**Computed mean nearest-neighbour distance, density of states near the Fermi level and density of crystals of three elements**

GPAW 26.7.0 was used to compute the mean nearest-neighbour distance, density of states near the Fermi level and density of 9 crystals of three elements with PBE+D3. The table collects the results. The mean atomic mass is bookkeeping. It follows from the formula of each crystal.

```
crystal  structure  mean nearest-neighbour distance (Å)  DOS within 0.2 eV of the Fermi level (states/eV per atom)  mean atomic mass (u)  density (g/cm³)
Al4PN3        P3m1                                 1.95                                                      0.053                    23            2.984
Ga4PN3        P3m1                                 2.03                                                      0.063                    44            5.256
InAuO         Cmme                                 2.16                                                      0.074                   109            8.578
In4PN3        P3m1                                 2.21                                                      0.098                    67            6.177
LiMg2Zn    Heusler                                 2.83                                                      0.256                    30            2.870
LiMg2Ga    Heusler                                 2.87                                                      0.279                    31            2.860
LiMg2Tl    Heusler                                 3.00                                                      0.292                    65            5.197
InAgAu3       P3m1                                 2.73                                                      0.329                   163           13.254
Li2InPb    Heusler                                 2.97                                                      0.335                    84            6.896
```

There is a clear trend. A larger mean nearest-neighbour distance tends to come with a higher density of states near the Fermi level. A few crystals may break it. The tendency does not hold for LiMg2Ga and InAgAu3. With 2.87 Å against 2.73 Å, LiMg2Ga has the larger mean nearest-neighbour distance, but with 0.279 states/eV per atom against 0.329 states/eV per atom, its density of states near the Fermi level is lower. Li2InPb has the highest density of states near the Fermi level in the table, at 0.335 states/eV per atom. Al4PN3 has the lowest, at 0.053 states/eV per atom. The density of states near the Fermi level climbs steadily in the series Al4PN3 0.053 states/eV per atom, Ga4PN3 0.063 states/eV per atom, In4PN3 0.098 states/eV per atom. Each step replaces one element with the next one down the same group. The 3 crystals that contain phosphorus have a mean density of states near the Fermi level of 0.071 states/eV per atom. The others average 0.261 states/eV per atom.